# Calculated Young's modulus, mean nearest-neighbour distance and bulk modulus for crystals of space group C2/m

Calculations with EAM in LAMMPS give the Young's modulus, mean nearest-neighbour distance and bulk modulus of 8 crystals of space group C2/m. The table collects the results.

```
crystal    Young's modulus (GPa)  mean nearest-neighbour distance (Å)  bulk modulus (GPa)
FeCo4                     142.30                               2.5082               165.7
NiCu4                     147.04                               2.5325               147.3
FeNi4Pd2                  124.63                               2.5126               151.6
Ni12PdPt2                 177.92                               2.4929               178.4
FeCo2Pt                   135.54                               2.5188               183.6
Cu6Ag                     113.57                               2.5452               141.3
Al7Co                      73.06                               2.6346                83.4
Co5Pd2                    148.43                               2.5124               181.8
```

An inverse trend is visible. Crystals with a larger mean nearest-neighbour distance mostly show a lower Young's modulus. Not every pair follows this. NiCu4 has a mean nearest-neighbour distance of 2.5325 Å, and FeNi4Pd2 one of 2.5126 Å. The Young's modulus of NiCu4 is higher, however, at 147.04 GPa compared with 124.63 GPa. The mean nearest-neighbour distance reaches its maximum for Al7Co and its minimum for Ni12PdPt2. The two values are 2.6346 Å and 2.4929 Å.